## Band gaps computed for crystals that contain boron

For 17 crystals that contain boron, the band gaps were calculated with r2SCAN0 in VASP and are given in the table. All structures had been relaxed with PBEsol before the values were calculated. Values of the mean atomic mass derive from the formula rather than from the calculations.

```
crystal    structure  mean atomic mass (u)  band gap (eV)
AlIn4BAs6       P3m1                  78.9           0.54
AlBSb2         P-4m2                  70.3           1.34
AlIn4BP6        P3m1                  56.9           0.94
AlIn4BN6        P3m1                  48.4           2.03
AlBAs2         P-4m2                  46.9           2.15
B3SbAsP         P3m1                  43.3           1.88
B6Sb2AsP3         Pm                  39.7           1.92
BaTiB2O6         R-3                  30.3           5.38
SrTi2B2O7        R32                  26.4           1.70
AlBP2          P-4m2                  24.9           2.15
CsB3H3         Fm-3m                  24.1           6.04
B4AsN3         P-43m                  20.0           2.44
ScAlB2N4          Pm                  18.7           4.39
CsKB6H6        F-43m                  17.4           6.51
AlBN2          P-4m2                  16.5           5.50
BN          wurtzite                  12.4           7.62
KB3H3          Fm-3m                  10.7           6.94
```

A band gap of 7.62 eV is calculated for BN, the largest value in the table. The smallest, 0.54 eV, belongs to AlIn4BAs6. The mean atomic mass mostly decreases as the band gap increases. This does not hold for AlBAs2 and SrTi2B2O7. The band gap of AlBAs2 is larger, 2.15 eV against 1.70 eV, while its mean atomic mass is higher, 46.9 u against 26.4 u.